**Poisson's ratio and elastic constant C33 of crystals of space group P4/mmm**

Using SevenNet-l3i5 in SevenNet, we calculated the Poisson's ratio and elastic constant C33 of 8 crystals of space group P4/mmm, and the results are listed below.

```
crystal      Poisson's ratio  C33 (GPa)
AlNi2Cu               0.3545     188.88
KCuCl2                0.3053      55.35
Al2Ni9Ge              0.3305     252.01
HfVNi2                0.4330     275.00
Sr2CaTa3O9            0.3647     373.90
BaSr5GaBiO2           0.2630      50.26
Ti2CuRu               0.3696     188.82
Ni5GeAs               0.3555     185.92
```

At the top end of the Poisson's ratio range sits HfVNi2 with 0.4330, and at the bottom end sits BaSr5GaBiO2 with 0.2630. A higher elastic constant C33 mostly comes with a higher Poisson's ratio in this table, though not in every case.

Exceptions exist. For Al2Ni9Ge, the elastic constant C33 is 252.01 GPa and the Poisson's ratio 0.3305, for Ti2CuRu they are 188.82 GPa and 0.3696, so the elastic constant C33 of Al2Ni9Ge is higher while its Poisson's ratio is lower. A mean Poisson's ratio of 0.3684 applies to the 4 crystals that contain nickel, against 0.3256 for all other entries.